The table below lists the mean nearest-neighbour distance and density of 10 crystals of three elements, which I calculated with optB88-vdW in SIESTA 5.4.2.

```
crystal,structure,mean nearest-neighbour distance (Å),density (g/cm³)
Ca2RuH6,Fm-3m,1.9067,3.352
LiInO,Pma2,1.9914,4.627
TiTaO4,Cmmm,2.0127,7.144
HfSnO4,C2/m,2.0692,6.934
MgZnO2,P4/mmm,2.1431,5.119
Ta3W3C5,Cm,2.1751,15.084
ZnSnS2,P-6m2,2.4833,3.744
KNaF2,P4/mmm,2.5415,2.527
NiCu2Pt,I4/mmm,2.6103,12.469
K3NaF4,Pm-3m,2.6124,2.518
```

The mean nearest-neighbour distance did not follow the density in any clear way here. K3NaF4 had the largest mean nearest-neighbour distance in the table (2.6124 Å), and Ca2RuH6 had the smallest mean nearest-neighbour distance (1.9067 Å).